Minimum direct gap, ionisation energy and surface energy of films with (100) faces that contain oxygen

The following table holds calculated minimum direct gap, ionisation energy and surface energy for 10 films with (100) faces that contain oxygen. We run all calculations with PBEsol in VASP 6.6.1.

| crystal | crystal structure | film | minimum direct gap (eV) | ionisation energy (eV) | surface energy (J/m²) |
|---|---|---|---|---|---|
| RbO(100) | Immm | 8.3 Å | 1.0 | 1.92 | 0.41 |
| SiGeO4(100) | Cmmm | 6.1 Å | 3.2 | 8.21 | 1.03 |
| NbGaO4(100) | C2/m | 11.9 Å | 3.4 | 7.72 | 1.24 |
| Sr2HfSnO6(100) | I4/m | 5.7 Å | 3.1 | 5.44 | 1.14 |
| Zn2AgBO4(100) | I-42m | 4.7 Å | 1.1 | 6.36 | 1.38 |
| TiO2(100) | I4_1/amd | 3.8 Å | 3.1 | 7.43 | 0.58 |
| InHO2(100) | Pmn2_1 | 9.9 Å | 1.7 | 6.54 | 1.25 |
| CaLi2GeO4(100) | I-42m | 5.1 Å | 3.5 | 6.93 | 0.97 |
| LiSiNO(100) | Pca2_1 | 13.0 Å | 3.8 | 6.04 | 1.69 |
| SrHf2PbO6(100) | I-42m | 5.7 Å | 3.8 | 5.09 | 1.06 |

The table places SiGeO4(100) at one end of the ionisation energy range, with 8.21 eV, and RbO(100) at the other, with 1.92 eV. Sorting by minimum direct gap does not bring the ionisation energy values into any clear order.